**A table of films that contain sulfur and their mean nearest-neighbour distance and band gap**

This table covers 19 films that contain sulfur. Its columns show the mean nearest-neighbour distance and band gap. Each value is the result of a calculation with PBE, done in VASP 6.6.1.

| crystal | crystal structure | film | mean nearest-neighbour distance (Å) | band gap (eV) |
|---|---|---|---|---|
| Ga2Ni7S6(10-11) | – | 12 Å, Ga at the surface | 2.298 | 0.0 |
| MgZn3Te2S2(11-20) | P3m1 | 4.2 Å | 2.407 | 2.8 |
| TiTaS2(100) | Imm2 | 4.9 Å | 2.464 | 0.0 |
| CrAuS2(11-20) | R-3m | 7.1 Å | 2.311 | 0.3 |
| Hf2S(10-10) | P6_3/mmc | 5.9 Å | 2.537 | 0.0 |
| PbS(110) | rock salt | 12.7 Å | 2.778 | 1.2 |
| MgSnS2(110) | P4/mmm | 5.6 Å | 2.554 | 0.9 |
| ZnS2(001) | Pa-3 | 9.0 Å | 2.209 | 1.3 |
| InAgS2(11-20) | R-3m | 7.6 Å | 2.369 | 2.6 |
| CdHgSeS(11-20) | – | 9 Å, S at the surface | 2.535 | 1.2 |
| CuInS2(110) | I-42d | 7.9 Å | 2.317 | 0.7 |
| NaS(10-10) | P-62m | 11.1 Å | 2.470 | 0.3 |
| HfPbS3(010) | Pnma | 3.8 Å | 2.450 | 2.3 |
| SrCaTeS(11-20) | R3m | 8.8 Å | 2.864 | 2.0 |
| GaW4S8(001) | F-43m | 4.9 Å | 2.344 | 0.0 |
| Pb5SeS4(100) | C2/m | 12.3 Å | 2.798 | 1.0 |
| SnS2(001) | Fd-3m | 7.9 Å | 2.539 | 1.0 |
| Ti5S3O2(11-20) | – | 8 Å, O at the surface | 2.246 | 0.0 |
| TiTl2As2S6(10-10) | P-3 | 5.7 Å | 2.440 | 1.0 |

The band gap and the mean nearest-neighbour distance show no clear link in this table.